# Computed mean nearest-neighbour distance, net spin moment per atom and Fermi velocity, crystals that contain vanadium

This data set lists the mean nearest-neighbour distance, net spin moment per atom and Fermi velocity of 10 crystals that contain vanadium. All values were calculated with LDA in Quantum ESPRESSO 7.5.

```
crystal,mean nearest-neighbour distance (Å),net moment per atom (μB),mean Fermi velocity (×10⁵ m/s)
VAlFeCo (F-43m),2.43,0.21,1.6
VSe2 (CdI2 type),2.44,0.00,3.3
VAlCo2 (Heusler),2.43,0.42,1.9
VMn2Al (Heusler),2.46,0.46,2.3
VPd3 (Cu3Au type),2.69,0.29,2.3
VC (WC type),2.08,0.00,2.5
La2ScV (Pmm2),3.09,0.51,2.1
VMoN2 (P4/mmm),2.08,0.00,4.0
VFe (CsCl type),2.43,0.35,2.6
VN (zinc blende),1.88,0.00,2.5
```

The mean net spin moment per atom is 0.36 μB for the 3 crystals that contain aluminium and 0.16 μB for those that do not. Crystals with a larger net spin moment per atom generally also have a larger mean nearest-neighbour distance, although the pattern is not without exceptions. VAlFeCo and VSe2 go against this tendency. The net spin moment per atom of VAlFeCo is larger (0.21 μB compared with 0.00 μB), but its mean nearest-neighbour distance, at 2.43 Å, is smaller than the 2.44 Å of VSe2.